# Maximum zone-centre phonon frequency without LO shift and minimum optical phonon frequency across a set of crystals of space group Pbca

Calculated values of maximum zone-centre phonon frequency without LO shift and minimum optical phonon frequency for 9 crystals of space group Pbca are collected in the table. The calculations used PBEsol in the unnamed plane-wave code. Unlike the other columns, the mean atomic mass comes from the formula, not from the calculations.

| crystal | max. phonon at Γ, no LO shift (cm⁻¹) | mean atomic mass (u) | min. optical phonon at Γ (cm⁻¹) |
|---|---|---|---|
| ZnSb | 201.91 | 93.6 | 34 |
| ZnAs | 251.29 | 70.2 | 51 |
| In2O3 | 595.09 | 55.5 | 59 |
| SnO2 | 734.11 | 50.2 | 85 |
| ZrO2 | 780.37 | 41.1 | 96 |
| HfO2 | 784.41 | 70.2 | 77 |
| GeO2 | 813.90 | 34.9 | 123 |
| TiO2 | 843.56 | 26.6 | 122 |
| SiO2 | 965.35 | 20.0 | 204 |

The minimum optical phonon frequency is highest for SiO2 (204 cm⁻¹) and lowest for ZnSb (34 cm⁻¹). As a rule, a higher mean atomic mass goes with a lower minimum optical phonon frequency in this table. Compare HfO2 with In2O3: HfO2 has the higher mean atomic mass, 70.2 u against 55.5 u, and still its minimum optical phonon frequency (77 cm⁻¹) is higher than that of In2O3 (59 cm⁻¹). Step by step down the group, the minimum optical phonon frequency goes down: SiO2 204 cm⁻¹, GeO2 123 cm⁻¹, SnO2 85 cm⁻¹.